Calculated values of volume per atom and maximum atomic spin moment follow for 6 crystals that contain tin. Method: PBE. Program: VASP. The calculations do not give the mean atomic mass. The formula fixes it.

```
crystal             volume per atom (Å³)  mean atomic mass (u)  max. spin moment of an atom (μB)
TlFe3Sn (Pnma)                      16.6                 98.12                               2.4
ZrFe6Sn6 (P6/mmm)                   17.1                 87.58                               2.3
V3GaSn (Pnma)                       17.0                 68.25                               0.8
ZnCuSn2O6 (R3)                      11.9                 46.23                               0.6
ZrCr6AlSn5 (P-6m2)                  16.7                 78.75                               0.0
Ni4SnAs10 (R3m)                     20.5                 73.51                               0.0
```

Ni4SnAs10 has the largest volume per atom in the table, at 20.5 Å³. ZnCuSn2O6 has the smallest, at 11.9 Å³. The maximum atomic spin moment does not follow the volume per atom in any clear way in this set. With 16.6 Å³ and 16.7 Å³, TlFe3Sn and ZrCr6AlSn5 match in volume per atom. In maximum atomic spin moment they differ, at 2.4 μB and 0.0 μB.

PBE usually gives volumes slightly larger than measured. Densities are therefore slightly too low.